Calculated volume per atom and transverse speed of sound of crystals that contain aluminium

So far I have finished 10 crystals that contain aluminium. The table shows their volume per atom and transverse speed of sound, all calculated with HSE06 in the unnamed code.

| crystal | structure | volume per atom (Å³) | transverse speed of sound (km/s) |
|---|---|---|---|
| Al5InAs6 | C222 | 23.75 | 3.2 |
| AlB2SbAs2 | P3m1 | 18.12 | 3.9 |
| Al2B4Sb2AsP3 | Cm | 17.01 | 4.4 |
| AlB2SbP2 | P3m1 | 16.66 | 4.6 |
| NbAl10W | P312 | 15.60 | 4.5 |
| NbAl5Pt2 | I4/mmm | 15.31 | 2.9 |
| Ta2Al3Ir | P6_3/mmc | 15.20 | 3.2 |
| Al10WMo | P312 | 15.16 | 4.7 |
| AlPd | CsCl type | 14.22 | 2.7 |
| Al4CoNi2Cu | Pmmm | 11.93 | 3.7 |

Among these results, AlPd has the lowest transverse speed of sound (2.7 km/s) and Al10WMo the highest transverse speed of sound (4.7 km/s). In this table, the transverse speed of sound and the volume per atom show no clear connection. The mean transverse speed of sound differs between the two groups, at 4.3 km/s for the 3 crystals that contain boron and 3.6 km/s for all others.